## Change in volume per atom, maximum gap near the Fermi level and distance to the site's neighbours in germanium-doped crystals that contain phosphorus, calculated values

Each row gives one of 9 germanium-doped crystals that contain phosphorus, with the change in volume per atom, maximum gap near the Fermi level and distance to the site's neighbours calculated with r2SCAN+D3(BJ) in the unnamed plane-wave code.

| crystal | crystal structure | defect | change in volume (%) | max. gap near the Fermi level (eV) | mean distance to neighbours (Å) |
|---|---|---|---|---|---|
| CdSnP2 | I-42d | Ge-doped, cell of 40 atoms | -1.3 | 0.9 | 2.3437 |
| GaAlP2 | P-4m2 | Ge-doped, cell of 32 atoms | -0.2 | 1.9 | 2.3654 |
| In3CuP2Te2 | P-4m2 | Ge-doped, cell of 32 atoms | 0.6 | 0.4 | 2.5705 |
| Al7GaP8 | Pm | Ge-doped, cell of 32 atoms | 0.9 | 1.7 | 2.4290 |
| CdSiP2 | I-42d | Ge-doped, cell of 32 atoms | 0.7 | 1.6 | 2.3175 |
| GaP | R-3m | Ge-doped, cell of 52 atoms | -0.1 | 0.9 | 2.3930 |
| ZnSnP2 | P-4m2 | Ge-doped, cell of 32 atoms | 0.7 | 0.5 | 2.4964 |
| TiPBr | P3m1 | Ge-doped, cell of 27 atoms | -0.2 | 0.7 | 2.5686 |
| AsPO4 | Pnma | Ge-doped, cell of 48 atoms | 2.0 | 4.4 | 1.7458 |

Where the maximum gap near the Fermi level is larger, the distance to the site's neighbours is usually smaller. One exception is Ge-doped Al7GaP8. It has a larger maximum gap near the Fermi level than Ge-doped CdSnP2, 1.7 eV against 0.9 eV, but a larger distance to the site's neighbours, 2.4290 Å against 2.3437 Å. Ge-doped GaAlP2 and Ge-doped CdSiP2 form a further exception: Ge-doped GaAlP2 has the larger maximum gap near the Fermi level (1.9 eV against 1.6 eV), yet its distance to the site's neighbours is larger than that of Ge-doped CdSiP2 (2.3654 Å against 2.3175 Å). The maximum gap near the Fermi level ranges from 0.4 eV for Ge-doped In3CuP2Te2 to 4.4 eV for Ge-doped AsPO4.